### Computed mean nearest-neighbour distance and minimum direct gap for single layers

We report the calculated mean nearest-neighbour distance and minimum direct gap of 10 single layers. All values come from PBE+D3 runs in CP2K 2026.2.

```
crystal	mean nearest-neighbour distance (Å)	minimum direct gap (eV)
Bi2Te3	3.1235	1.280
InBi3Te4SeS	2.9383	0.999
Bi2Se3	2.9237	1.291
Sb4Te3Se2S	2.9196	0.970
Bi2S3	2.8053	1.475
In2SeS	2.6118	1.657
Ga2SeS	2.4207	2.157
Al2SeS	2.3925	2.684
BaSnF4	2.3705	4.531
GeC	1.8694	2.027
```

The minimum direct gap spans from 0.970 eV for Sb4Te3Se2S to 4.531 eV for BaSnF4. A larger minimum direct gap mostly goes with a smaller mean nearest-neighbour distance. The trend does not hold for Bi2Te3 and Sb4Te3Se2S. Although the minimum direct gap of Bi2Te3 is larger (1.280 eV versus 0.970 eV), its mean nearest-neighbour distance, 3.1235 Å, is larger than that of Sb4Te3Se2S, 2.9196 Å. Another counterexample involves Al2SeS and GeC. Although Al2SeS has the larger minimum direct gap of the two (2.684 eV against 2.027 eV), its mean nearest-neighbour distance of 2.3925 Å is larger than the value of 1.8694 Å for GeC. Averaged over the 3 crystals that contain tellurium, the minimum direct gap is 1.083 eV. The remaining crystals average 2.260 eV.